Calculated formation energy and density of states near the Fermi level of crystals of space group C2

Below are 12 crystals of space group C2. Their formation energy and density of states near the Fermi level were computed at the PBEsol level with Quantum ESPRESSO 7.5. The mean atomic mass is not a calculated result. It follows directly from the chemical formula.

\begin{tabular}{lrrr}
\hline
crystal & formation energy (eV/atom) & mean atomic mass (u) & DOS within 0.2 eV of the Fermi level (states/eV per atom) \\
\hline
W3Mo5 & -0.003 & 129 & 0.57 \\
In4AgAuSn4 & -0.069 & 124 & 0.43 \\
InSbTe2Se & -0.135 & 114 & 0.18 \\
RhRu & 0.006 & 102 & 0.93 \\
Ta2W2MoN5 & -0.784 & 90 & 0.41 \\
Ta2NbSi3Ge3 & -0.467 & 84 & 0.37 \\
VInAs & -0.011 & 80 & 0.61 \\
TiTaSi2Ge2 & -0.497 & 72 & 0.29 \\
CrCdSi & 0.199 & 64 & 0.67 \\
VZnAs & -0.102 & 64 & 0.79 \\
InCuH2O2 & -0.692 & 35 & 0.04 \\
MgCrSi & 0.088 & 35 & 0.65 \\
\hline
\end{tabular}

There is a general trend between the formation energy and the density of states near the Fermi level. It is not strict, but a higher formation energy mostly means a higher density of states near the Fermi level. An example against the trend is W3Mo5 compared with VZnAs. With −0.003 eV/atom against −0.102 eV/atom, W3Mo5 has the higher formation energy. Its density of states near the Fermi level, however, is lower: 0.57 states/eV per atom against 0.79 states/eV per atom.